### Computed elastic constant C11 and elastic constant C12 across a set of crystals that contain carbon

This table reports the elastic constant C11 and elastic constant C12 of 10 crystals that contain carbon, calculated with CHGNet 0.3.0 using the chgnet package. No calculation is involved in the mean atomic mass, which follows from the composition given by the formula.

| crystal | structure | mean atomic mass (u) | C11 (GPa) | C12 (GPa) |
|---|---|---|---|---|
| Lu2C | R-3m | 120.7 | 91 | 39.61 |
| CdCO3 | R-3c | 34.5 | 139 | 85.16 |
| CaCoCO2 | P4/mmm | 28.6 | 167 | 87.59 |
| BaCoCO2 | P4/mmm | 48.1 | 194 | 104.77 |
| GeC | zinc blende | 42.3 | 220 | 194.99 |
| CO2 | P4_12_12 | 14.7 | 246 | 63.17 |
| SiC | zinc blende | 20.0 | 250 | 203.68 |
| WC | WC type | 97.9 | 308 | 153.03 |
| TaC | rock salt | 96.5 | 356 | 224.64 |
| MoC | rock salt | 54.0 | 370 | 289.15 |

Moving to entries with a higher elastic constant C12, one usually finds that the elastic constant C11 is higher as well. This does not hold for CaCoCO2 compared with CO2. With a higher elastic constant C12, 87.59 GPa versus 63.17 GPa, CaCoCO2 nonetheless has a lower elastic constant C11, 167 GPa versus 246 GPa.